### Effective electron mass and band gap of crystals of space group I-4

For this exercise I calculated the effective electron mass and band gap of 9 crystals of space group I-4 with PBE, running CP2K, and collected the results in the table below. I took crystal structures that had already been relaxed with r2SCAN.

| crystal | electron mass (mₑ) | band gap (eV) |
|---|---|---|
| Zn4SiSnO8 | 0.267 | 1.9 |
| Zn4SiGeO8 | 0.297 | 2.4 |
| HfZn4SiO8 | 0.344 | 2.5 |
| ZrHfNbAlO8 | 1.364 | 3.0 |
| SrMgZrSnO6 | 0.371 | 3.3 |
| Hf2TaAlO8 | 1.309 | 3.5 |
| ScHf2TaO8 | 1.753 | 3.8 |
| LuHf2TaO8 | 1.866 | 3.9 |
| YHf2TaO8 | 1.891 | 3.9 |

As a rule, where the band gap is larger, the effective electron mass is larger too. There are exceptions, such as SrMgZrSnO6 and ZrHfNbAlO8: SrMgZrSnO6 has the larger band gap (3.3 eV against 3.0 eV), yet its effective electron mass is smaller (0.371 mₑ against 1.364 mₑ). The largest effective electron mass in the table belongs to YHf2TaO8 (1.891 mₑ), the smallest to Zn4SiSnO8 (0.267 mₑ). Whether all of these crystals can be made is not something these calculations show. Some of them exist only on paper.